### The formation energy and density of states near the Fermi level of crystals that contain nickel from calculation

This table holds calculated formation energy and density of states near the Fermi level for 8 crystals that contain nickel. The calculations used PBEsol and were run in GPAW. Unlike the other columns, the mean atomic mass follows from the formula alone and needs no calculation.

```
crystal             formation energy (eV/atom)  mean atomic mass (u)  DOS within 0.2 eV of the Fermi level (states/eV per atom)
NiAgRu6 (P-6m2)                           0.36                    97                                                      1.529
MnCo2Ni4Ru (P-4m2)                        0.06                    64                                                      1.266
NiAg (P3m1)                               0.21                    83                                                      1.107
Ni2CuMo (Heusler)                         0.09                    69                                                      1.049
ZrHfNi4Si4 (Cmmm)                        -0.86                    62                                                      0.537
NiB (Pnma)                               -0.29                    35                                                      0.396
CoNi2Ge6 (I4/mmm)                        -0.24                    68                                                      0.333
NiPtSi2 (P4mm)                           -0.55                    77                                                      0.248
```

Of the crystals in the table, NiAgRu6 has the highest formation energy, at 0.36 eV/atom, and ZrHfNi4Si4 has the lowest formation energy, at -0.86 eV/atom. Where the density of states near the Fermi level is higher, the formation energy is mostly higher too. ZrHfNi4Si4 does not follow this: its density of states near the Fermi level is higher than that of CoNi2Ge6 (0.537 states/eV per atom against 0.333 states/eV per atom), yet its formation energy is lower (-0.86 eV/atom against -0.24 eV/atom).